Volume per atom, formation energy and density of states near the Fermi level of crystals that contain tantalum

Below you'll find the volume per atom, formation energy and density of states near the Fermi level of 12 crystals that contain tantalum. Everything was calculated in VASP 6.6.1 at the LAK level. The mean atomic mass follows directly from the chemical formula, so no calculation was needed for it.

```
crystal            volume per atom (Å³)  formation energy (eV/atom)  mean atomic mass (u)  DOS within 0.2 eV of the Fermi level (states/eV per atom)
TiTaCu2Ag (I4mm)                 15.902                      0.1786                 92.76                                                        1.0
Ta2Co3Ru3 (Pmmm)                 13.743                     -0.0141                105.24                                                        1.0
TaNbW2 (F-43m)                   17.370                     -0.0190                160.38                                                        0.8
Ta3Mo (Fm-3m)                    18.168                     -0.0522                159.70                                                        1.1
Ta3AlC (Pm-3m)                   15.959                     -0.1394                116.37                                                        1.3
Ta2Ni3Ru3 (Pmmm)                 13.894                     -0.2630                105.15                                                        0.8
TaWC (P3m1)                      13.350                     -0.3500                125.60                                                        0.3
TaAl3 (I4/mmm)                   15.883                     -0.3698                 65.47                                                        0.2
ZrTa3Si4 (Pm)                    16.029                     -0.4938                 93.30                                                        0.4
TaIr2 (P6_422)                   16.065                     -0.5080                188.46                                                        0.9
Ti2Ta2NbC5 (Imm2)                11.052                     -0.7903                 61.06                                                        0.3
TiTaC2 (P4/mmm)                  10.879                     -0.8854                 63.21                                                        0.3
```

Roughly speaking, crystals with a higher mean atomic mass tend to have a larger volume per atom too. One exception is TaWC against TiTaCu2Ag: TaWC has the higher mean atomic mass (125.60 u versus 92.76 u), but its volume per atom is smaller, 13.350 Å³ versus 15.902 Å³. Likewise, for Ta2Co3Ru3 and TaAl3 the mean atomic mass is higher for Ta2Co3Ru3 (105.24 u vs. 65.47 u), while the volume per atom of Ta2Co3Ru3 is smaller, 13.743 Å³ against 15.883 Å³. Averaged over the 4 crystals that contain carbon, volume per atom comes to 12.810 Å³. For all the others it's 15.882 Å³. The range of volume per atom runs from 10.879 Å³ for TiTaC2 up to 18.168 Å³ for Ta3Mo.